**Point defects in crystals that contain arsenic and their defect formation energy and gap between filled and empty levels**

This table presents the defect formation energy and gap between filled and empty levels of 6 point defects in crystals that contain arsenic. The values were computed with PBE using GPAW.

| crystal | crystal structure | defect | defect formation energy (eV) | gap between filled and empty levels (eV) |
|---|---|---|---|---|
| Ba2As2Se5 | P2_1 | Ba interstitial, cell of 37 atoms | −1.109 | 0.000 |
| Ga4SbAs3 | R3m | As vacancy (site 2 of 3), cell of 31 atoms | 2.745 | 0.000 |
| AlBSbAs | R3m | As vacancy, cell of 27 atoms | 2.848 | 0.000 |
| Ge3As4 | P-43m | Ge vacancy, cell of 27 atoms | 0.632 | 0.325 |
| K4BeAsP | R3m | Be-on-P antisite, cell of 28 atoms | 4.469 | 0.360 |
| Al2In2Sb3As | Pmm2 | As-on-Al antisite (next to 2 As and 2 Sb), cell of 32 atoms | 1.312 | 0.417 |

No clear relation between the gap between filled and empty levels and the defect formation energy appears in this table. The defects are neutral, and their energies refer to atoms exchanged with the pure elements.